## Data on crystals that contain gallium: effective hole mass and volume per atom

For 9 crystals that contain gallium, the effective hole mass and volume per atom given here were obtained from PBE calculations carried out with CP2K 2026.2.

```
crystal     structure  hole mass (mₑ)  volume per atom (Å³)
GaAl3N4          P3m1            0.69                 10.94
AlGa3In2N6         Cm            0.34                 12.99
Sc2GaN3          Immm            0.44                 11.02
ScGa3In4N8         Pm            0.26                 14.41
Ga3In3AsP5         Cm            0.10                 24.28
AlGaO3           R-3c            0.77                  9.55
YAl2GaO6          R32            2.31                 10.01
Al2GaN3          Immm            0.71                  8.90
Y2GaInO6        P-6m2            1.21                 13.72
```

Among the entries, YAl2GaO6 has the largest effective hole mass at 2.31 mₑ, while Ga3In3AsP5 has the smallest, at 0.10 mₑ. The effective hole mass and the volume per atom tend to move in opposite directions: where the effective hole mass is larger, the volume per atom is mostly smaller.

Y2GaInO6 and GaAl3N4 go against this: Y2GaInO6 has the larger effective hole mass of the two (1.21 mₑ against 0.69 mₑ), yet its volume per atom is larger (13.72 Å³ against 10.94 Å³). Averaged over the 3 entries that contain oxygen, the effective hole mass is 1.43 mₑ, compared with 0.42 mₑ for the rest.